We look at 10 calcium vacancies in this table. The columns hold the outward shift of the neighbours, maximum gap near the Fermi level, defect formation energy and maximum shift of a host atom. Every value was calculated with VASP 6.6.1 using PBEsol.

\begin{tabular}{lrrrrrr}
\hline
crystal & crystal structure & defect & mean outward shift of neighbours (Å) & max. gap near the Fermi level (eV) & defect formation energy (eV) & max. shift of a host atom (Å) \\
\hline
CaZn2P2 & C2/m & Ca vacancy, +1.5\% biaxial strain in the (10-10) plane, cell of 29 atoms & 0.0 & 0.65 & 4.3 & 0.08 \\
Ca4Sb2O & I4/mmm & Ca vacancy (10-fold site), cell of 34 atoms & 0.3 & 0.94 & 4.0 & 0.34 \\
CaCdO2 & P-4m2 & Ca vacancy, cell of 31 atoms & 0.3 & 1.29 & 9.1 & 0.31 \\
CaLiN & Pnma & Ca vacancy, cell of 23 atoms & -0.4 & 1.35 & 4.4 & 2.13 \\
Ca6SeSO4 & P-3m1 & Ca vacancy (next to 3 O and 3 S), cell of 35 atoms & 0.1 & 1.44 & 5.4 & 0.25 \\
CaSeO4 & I4\_1/a & Ca vacancy, cell of 23 atoms & 0.0 & 3.26 & 11.1 & 0.17 \\
CaPbF4 & R-3m & Ca vacancy, −1\% biaxial strain in the (0001) plane, cell of 23 atoms & 0.4 & 3.44 & 10.0 & 0.48 \\
CaCl2 & Pnnm & Ca vacancy, cell of 23 atoms & 0.3 & 4.15 & 9.9 & 0.76 \\
CaHfO2F2 & R3m & Ca vacancy, cell of 23 atoms & 0.1 & 4.48 & 10.4 & 0.15 \\
CaLi2SiO4 & I-42m & Ca vacancy, cell of 31 atoms & 0.1 & 5.44 & 9.3 & 0.16 \\
\hline
\end{tabular}

A rough rule holds in this set. A higher defect formation energy tends to come with a larger maximum gap near the Fermi level. Treat it as a tendency only. Not every pair follows the trend. For the Ca vacancy in CaSeO4 the defect formation energy is 11.1 eV and the maximum gap near the Fermi level is 3.26 eV. For the Ca vacancy in CaLi2SiO4 they are 9.3 eV and 5.44 eV. So the Ca vacancy in CaSeO4 has the higher defect formation energy, but its maximum gap near the Fermi level is smaller.

We treat neutral defects only. Their energies assume the atoms come from, or go to, the pure elements.